# Mean nearest-neighbour distance, band gap and bulk modulus of crystals that contain barium

Listed below are 13 crystals that contain barium together with their mean nearest-neighbour distance, band gap and bulk modulus, each obtained from an LDA calculation in GPAW 26.7.0.

```
crystal            structure  mean nearest-neighbour distance (Å)  band gap (eV)  bulk modulus (GPa)
BaCa2Bi2               P-3m1                                3.226            1.0               32.24
BaNaAs                 P-6m2                                3.012            0.0               33.99
BaPdAs                 P-6m2                                2.782            0.0               73.81
BaClF                 P4/nmm                                2.773            5.1               53.92
BaSrLi2P2               Imm2                                2.738            1.0               48.60
BaSr3Li4P4              C2/m                                2.719            1.0               50.37
BaScGeH                P-6m2                                2.472            0.0               54.93
Ba2ZrSnO6              Fm-3m                                2.220            4.4              172.79
BaSnO3      cubic perovskite                                2.209            1.2              166.54
BaSrZrSnO6             F-43m                                2.203            4.6              174.38
Ba2TaSbO6              Fm-3m                                2.196            1.6              153.05
BaSrZrTiO6             F-43m                                2.137            2.4              187.07
BaGeO3      cubic perovskite                                2.103            0.0              179.79
```

The highest bulk modulus in the table belongs to BaSrZrTiO6 (187.07 GPa). The lowest bulk modulus belongs to BaCa2Bi2 (32.24 GPa). As a rule, though not without exceptions, the crystals with a larger mean nearest-neighbour distance are those with a lower bulk modulus.

An exception is BaPdAs compared with BaSr3Li4P4: although the mean nearest-neighbour distance of BaPdAs is larger (2.782 Å against 2.719 Å), its bulk modulus is higher (73.81 GPa against 50.37 GPa). A mean bulk modulus of 172.27 GPa is found for the 6 crystals that contain oxygen, and one of 49.69 GPa for those that do not.